Density of states near the Fermi level and work function of films that contain aluminium

The table that follows gathers 14 films that contain aluminium together with their density of states near the Fermi level and work function. The values are not measured but calculated, with LDA as implemented in VASP. I did not relax the structures with the method used for the properties but beforehand, with PBE.

```
crystal        crystal structure                     film  DOS within 0.2 eV of the Fermi level (states/eV per atom)  work function (eV)
Al5Cd(001)                  P2/m                   14.4 Å                                                       0.41                 4.2
TiAl4(100)                  C2/m                    7.2 Å                                                       0.76                 4.6
AlPt(001)                  P2_13                    7.4 Å                                                       0.33                 4.8
AlSb(100)                  I-4m2                    5.5 Å                                                       0.32                 4.4
Ti2AlGa(110)                Pmmm                    6.9 Å                                                       1.21                 4.5
AlBAs2(110)                 C2/m                    7.0 Å                                                       0.20                 5.0
Al2Co(001)                  P2/m                   19.0 Å                                                       0.59                 4.6
Al5W(10-10)               P6_322                   12.8 Å                                                       0.36                 4.3
AlCo(001)                  P2_13                   11.5 Å                                                       1.14                 4.8
Zr3Al(111)            Cu3Au type                    5.1 Å                                                       2.00                 4.2
MgAl2(010)                  Cmmm                   12.6 Å                                                       0.49                 4.0
YAlGe(100)                  Cmcm                    6.1 Å                                                       0.48                 3.7
Al2AsP(11-20)               R-3m                   16.4 Å                                                       0.37                 4.9
TiAl2(010)                     –  12 Å, Al at the surface                                                       0.50                 4.5
```

Of the crystals in the table, Zr3Al(111) has the highest density of states near the Fermi level, 2.00 states/eV per atom, and AlBAs2(110) the lowest, 0.20 states/eV per atom. For these crystals, work function and density of states near the Fermi level seem to vary independently of one another.